We calculated the density, effective electron mass and mean nearest-neighbour distance of 15 crystals that contain gold at the PBE level with Quantum ESPRESSO. The values are listed in the table below.

```json
[
  {"crystal": "Au2AsPO8", "structure": "C2", "density (g/cm³)": 5.432, "electron mass (mₑ)": 3.0, "mean nearest-neighbour distance (Å)": 1.7111},
  {"crystal": "AlAuMo2O8", "structure": "P2", "density (g/cm³)": 6.577, "electron mass (mₑ)": 1.9, "mean nearest-neighbour distance (Å)": 1.8819},
  {"crystal": "ScTi2AuO6", "structure": "I-42m", "density (g/cm³)": 6.474, "electron mass (mₑ)": 0.5, "mean nearest-neighbour distance (Å)": 2.0526},
  {"crystal": "AgAuF4", "structure": "I4/mcm", "density (g/cm³)": 6.645, "electron mass (mₑ)": 1.7, "mean nearest-neighbour distance (Å)": 2.0769},
  {"crystal": "KAuF4", "structure": "I4/mcm", "density (g/cm³)": 4.642, "electron mass (mₑ)": 3.3, "mean nearest-neighbour distance (Å)": 2.0974},
  {"crystal": "ScAuF4", "structure": "R-3m", "density (g/cm³)": 6.270, "electron mass (mₑ)": 0.7, "mean nearest-neighbour distance (Å)": 2.1833},
  {"crystal": "RbAu3O2", "structure": "P-3m1", "density (g/cm³)": 7.281, "electron mass (mₑ)": 1.3, "mean nearest-neighbour distance (Å)": 2.3443},
  {"crystal": "AlAuS2", "structure": "P6_3/mmc", "density (g/cm³)": 6.013, "electron mass (mₑ)": 0.3, "mean nearest-neighbour distance (Å)": 2.3444},
  {"crystal": "CsAu3O2", "structure": "P-3m1", "density (g/cm³)": 7.252, "electron mass (mₑ)": 1.5, "mean nearest-neighbour distance (Å)": 2.3581},
  {"crystal": "KAu3S2", "structure": "C2/m", "density (g/cm³)": 6.843, "electron mass (mₑ)": 0.4, "mean nearest-neighbour distance (Å)": 2.4889},
  {"crystal": "KAu2Br3", "structure": "Cmcm", "density (g/cm³)": 4.484, "electron mass (mₑ)": 0.9, "mean nearest-neighbour distance (Å)": 2.6710},
  {"crystal": "CuAuHgI4", "structure": "P222", "density (g/cm³)": 6.205, "electron mass (mₑ)": 0.1, "mean nearest-neighbour distance (Å)": 2.6944},
  {"crystal": "RbAu2Br3", "structure": "Cmcm", "density (g/cm³)": 5.799, "electron mass (mₑ)": 0.4, "mean nearest-neighbour distance (Å)": 2.8214},
  {"crystal": "K3AuO", "structure": "Pm-3m", "density (g/cm³)": 3.659, "electron mass (mₑ)": 0.4, "mean nearest-neighbour distance (Å)": 2.8761},
  {"crystal": "K5AuSb2", "structure": "R-3m", "density (g/cm³)": 3.532, "electron mass (mₑ)": 0.2, "mean nearest-neighbour distance (Å)": 3.2511}
]
```

KAuF4 shows the largest effective electron mass of all entries, 3.3 mₑ. At the other end of the range lies CuAuHgI4, with 0.1 mₑ. Crystals with a larger mean nearest-neighbour distance generally have a smaller effective electron mass, although the trend is not without exceptions. CsAu3O2 and ScTi2AuO6 provide a counterexample. The mean nearest-neighbour distance of CsAu3O2 is larger (2.3581 Å against 2.0526 Å), but the effective electron mass of CsAu3O2 is larger (1.5 mₑ against 0.5 mₑ). A comparison of KAu2Br3 with AlAuS2 gives a further counter-example. Despite its larger mean nearest-neighbour distance (2.6710 Å, against 2.3444 Å for AlAuS2), KAu2Br3 shows an effective electron mass of 0.9 mₑ, which is larger than the value of 0.3 mₑ obtained for AlAuS2.